The table lists formation energy and effective electron mass for 12 crystals that contain gallium. All values were calculated with r2SCAN+rVV10 in VASP.

```
crystal    structure  formation energy (eV/atom)  electron mass (mₑ)
Na2AlGaS4        I-4                     −1.3216               0.312
GaB2N3          C2/m                     −0.8225               0.596
Ga2CS            R3m                     −0.1930               0.329
GaBP2          P-6m2                      0.4035               0.353
Sc5GaN6        P-62m                     −1.8375               0.483
GaBAsN         P-6m2                      0.0511               0.105
Al5GaN6         P31m                     −1.5703               0.300
YGaInN3         Imm2                     −0.7232               0.126
GaB2N3          Fmm2                     −0.9770               0.553
Al2GaP2N        P3m1                     −0.6005               0.216
YGaN2           P3m1                     −1.0774               0.152
YGa2BN4         P3m1                     −0.5803               0.525
```

In this table, the formation energy and the effective electron mass show no clear relation.